The table contains 18 single layers. For each crystal it shows the band gap and mean nearest-neighbour distance, calculated with PBE in GPAW.

```
crystal       band gap (eV)  mean nearest-neighbour distance (Å)
SnTe                   0.74                                2.915
Bi4Sb2Te3Se6           0.88                                2.897
SrCa3Cd4Br16           3.30                                2.850
Cu2Sb2Se5              0.00                                2.689
Y2S3                   2.58                                2.683
Hf4Te4SeS3             0.00                                2.678
Ta4PSe                 0.00                                2.675
Mo3Te5Se               1.15                                2.649
Ge8Te5Se3              0.96                                2.640
Sc2Se2S                1.32                                2.634
InCl3                  3.79                                2.558
CoTe2                  0.00                                2.549
Mo2TeSeS2              1.33                                2.483
HfWS4                  0.00                                2.459
Ga6TeS5                2.12                                2.404
AlCl3                  5.49                                2.346
VSiSnC                 0.00                                2.108
SiC                    2.53                                1.791
```

Y2S3 and SiC have nearly the same band gap (2.58 eV and 2.53 eV), but clearly different mean nearest-neighbour distances (2.683 Å and 1.791 Å). For these crystals, the band gap and the mean nearest-neighbour distance are not related in any obvious way.